# Sheets that contain sulfur, with work function and density of states near the Fermi level

We calculated the work function and density of states near the Fermi level of 12 sheets that contain sulfur with LDA, using GPAW with local orbitals. The table collects the results. Before these calculations, the structures had been relaxed with r2SCAN+D3(BJ).

| crystal | form | work function (eV) | DOS within 0.2 eV of the Fermi level (states/eV per atom) |
|---|---|---|---|
| VWS4 | single layer | 6.140 | 0.484 |
| TiSnSe3S | 2 layers | 6.028 | 0.248 |
| TaNbPdS6 | 2 layers | 5.937 | 0.157 |
| TaSnS4 | 2 layers | 5.826 | 0.421 |
| TaMoSe2S2 | 2 layers | 5.781 | 0.554 |
| VS2 | 4 layers | 5.779 | 0.747 |
| HfTiSe2S2 | single layer | 5.775 | 0.141 |
| NbS2 | 2 layers | 5.635 | 0.638 |
| TaS2 | turned 180°, S over S | 5.343 | 0.540 |
| HfTeS | 2 layers | 5.179 | 0.124 |
| ReMoS4 | 2 layers | 4.689 | 0.507 |
| ReWS4 | 2 layers | 4.515 | 0.499 |

The work function ranges from 4.515 eV for ReWS4 up to 6.140 eV for VWS4. Sorting by density of states near the Fermi level does not bring the work function into any clear order.